All values in the table were calculated with r2SCAN in GPAW 26.7.0 and give the surface energy, band gap and work function of 8 films that contain tellurium.

```
crystal            crystal structure    film  surface energy (J/m²)  band gap (eV)  work function (eV)
NiTeSe(11-20)                   P3m1   9.3 Å                    0.6           0.00               4.885
Sn2TeSe(11-20)                  R-3m   6.5 Å                    0.5           0.00               4.379
PbTe(010)                  NiAs type   3.9 Å                    0.4           0.00               4.483
PtTe(10-10)                NiAs type  14.6 Å                    0.4           0.00               4.807
SnTe(110)                  rock salt  11.3 Å                    0.4           0.00               4.405
Al2GaInTe3Se(010)               Immm  14.6 Å                    0.3           0.00               4.190
In2TeSe(11-20)                  R-3m   4.2 Å                    0.3           0.00               4.902
TaTe4(100)                    P4/mcc  13.3 Å                    0.1           0.00               4.882
```

For these crystals, surface energy and work function are not clearly related. In the table, the highest surface energy belongs to NiTeSe(11-20) (0.6 J/m²) and the lowest surface energy to TaTe4(100) (0.1 J/m²).